What follows is a table of net spin moments per atom for 7 crystals of space group P4/mmm that contain platinum, computed with r2SCAN in VASP. Structures came from an earlier relaxation with PBEsol. Mean atomic masses are taken from the formulas rather than calculated.

```
crystal   net moment per atom (μB)  mean atomic mass (u)
FePt3                         0.00                   160
CrFePt2                       0.00                   125
Fe2PtOs                       0.00                   124
FePd6Pt                       0.69                   111
MnCo6Pt                       1.88                    75
Fe2Ni5Pt                      1.30                    75
Fe6CoPt                       2.40                    74
```

Mostly, the crystals with a higher mean atomic mass show a smaller net spin moment per atom. With mean atomic mass values of 75 u and 74 u, Fe2Ni5Pt and Fe6CoPt are nearly matched, whereas their net spin moment per atom comes out at 1.30 μB and 2.40 μB.